For this table we calculated the density, formation energy and minimum optical phonon frequency of 10 crystals that contain tantalum, using SevenNet-l3i5 as implemented in SevenNet.

| crystal | density (g/cm³) | formation energy (eV/atom) | min. optical phonon at Γ (cm⁻¹) |
|---|---|---|---|
| TaN (WC type) | 14.768 | -1.182 | 388.10 |
| Ta2NbAs2P (Pm) | 9.606 | -0.349 | 62.15 |
| HfTi4Ta5Si6 (Amm2) | 9.494 | -0.725 | 60.53 |
| TiTa2Cr2C5 (I4/mmm) | 9.390 | -0.315 | 37.01 |
| TaNbP2 (Pmmn) | 8.597 | -0.691 | -42.90 |
| TaPb2BiO6 (Amm2) | 8.316 | -1.696 | 31.87 |
| RbLiTa2O6 (R3m) | 6.930 | -2.585 | 62.99 |
| Ca2TaBiO6 (P2_1/c) | 6.613 | -2.462 | -71.66 |
| Sr2TiTaSe6 (P4/mmm) | 5.550 | -1.210 | -68.52 |
| Li2TaNbO6 (P4/mmm) | 5.078 | -2.441 | -234.72 |

Looking at minimum optical phonon frequency and density side by side, most crystals with a higher minimum optical phonon frequency also show a higher density. The trend does not hold for RbLiTa2O6 and TiTa2Cr2C5. RbLiTa2O6 has a higher minimum optical phonon frequency than TiTa2Cr2C5 (62.99 cm⁻¹ and 37.01 cm⁻¹). Its density of 6.930 g/cm³ is still lower than the 9.390 g/cm³ of TiTa2Cr2C5. If you sort by density, TaN comes out on top with 14.768 g/cm³, while Li2TaNbO6 sits at the bottom with 5.078 g/cm³. In the phonon table below, a negative frequency stands for an imaginary one. An imaginary frequency means the structure is not stable in this form.